The table lists the c-axis lattice thermal conductivity at 300 K and elastic constant C33 of 10 crystals of space group I-4, calculated with PET-OMat-S in UPET 0.3.1.

| crystal | c-axis lattice thermal conductivity at 300 K (W/(m K)) | C33 (GPa) |
|---|---|---|
| BAsO4 | 40.6 | 108.8 |
| LiPbBO4 | 6.3 | 86.9 |
| Al2GaBN4 | 48.9 | 332.0 |
| ZnCu2GeSe4 | 5.2 | 83.8 |
| BPO4 | 42.4 | 163.1 |
| Zn2GeSnAs4 | 11.3 | 84.9 |
| Hg2GeSnAs4 | 1.0 | 69.4 |
| Sc2AlGaN4 | 35.1 | 193.4 |
| LiBePS4 | 7.3 | 49.9 |
| GaCuHg2Te4 | 1.3 | 52.9 |

At the top of the range of elastic constant C33 is Al2GaBN4 with 332.0 GPa. At the bottom is LiBePS4 with 49.9 GPa. In most cases, a crystal with a higher elastic constant C33 also has a higher c-axis lattice thermal conductivity at 300 K. Compare ZnCu2GeSe4 with LiBePS4. The elastic constant C33 of ZnCu2GeSe4 is higher (83.8 GPa against 49.9 GPa), while its c-axis lattice thermal conductivity at 300 K is lower (5.2 W/(m K) against 7.3 W/(m K)).